**Mean nearest-neighbour distance and density of states near the Fermi level of crystals that contain tungsten**

Here we give the mean nearest-neighbour distance and density of states near the Fermi level of 7 crystals that contain tungsten. The values come from PBE calculations in the unnamed code.

```
crystal           mean nearest-neighbour distance (Å)  DOS within 0.2 eV of the Fermi level (states/eV per atom)
VWO5 (I4mm)                                    1.8279                                                       0.33
HfAlWC (R3m)                                   2.3308                                                       0.46
V2CrWN2 (P4mm)                                 2.0223                                                       0.50
ZrTa2CrW2 (C2/m)                               2.7288                                                       0.50
WMoS6 (P4/mmm)                                 2.3373                                                       0.66
TaAlWC (R3m)                                   2.3166                                                       0.74
HfWO4 (Cmmm)                                   2.0420                                                       0.76
```

Of all crystals here, HfWO4 has the highest density of states near the Fermi level. Its value is 0.76 states/eV per atom. The lowest density of states near the Fermi level belongs to VWO5, with 0.33 states/eV per atom. We see no clear link between the density of states near the Fermi level and the mean nearest-neighbour distance in these data.